Calculated Poisson's ratio and elastic constant C44 for 17 crystals that contain vanadium. Method: MACE-MPA-0. Code: MACE.

```
crystal,Poisson's ratio,C44 (GPa)
Ta2Nb2VC5 (R3m),0.26,223.41
Nb2VCN2 (P-3m1),0.29,177.04
VMoAs2 (P-3m1),0.23,173.21
VFeB (P-62m),0.25,159.41
VRu3 (Cu3Au type),0.31,148.40
VSi2 (P6_222),0.23,131.85
VPd3 (Cu3Au type),0.28,120.28
TiVCN (P3m1),0.27,115.34
VWGe4 (P4/mmm),0.19,101.89
Zr2VN3 (I4/mmm),0.30,88.36
VAu (P4/nmm),0.37,73.07
Nb5VN6 (P-6),0.36,69.37
Nb2VCN2 (P-6m2),0.34,68.72
Ta3Nb3V2N8 (P3m1),0.33,65.72
Ta3VC2 (P6_3/mmc),0.36,62.88
V7Rh (Im-3m),0.37,50.61
Ta2NbVC2N2 (P3m1),0.35,45.81
```

As elastic constant C44 goes up, Poisson's ratio mostly goes down. A few rows do not fit. Nb2VCN2 (P-3m1) and VWGe4 go against this. Elastic constant C44: 177.04 GPa for Nb2VCN2 (P-3m1), 101.89 GPa for VWGe4. Poisson's ratio: 0.29 for Nb2VCN2 (P-3m1), 0.19 for VWGe4. So Nb2VCN2 (P-3m1) has the higher elastic constant C44 but the higher Poisson's ratio.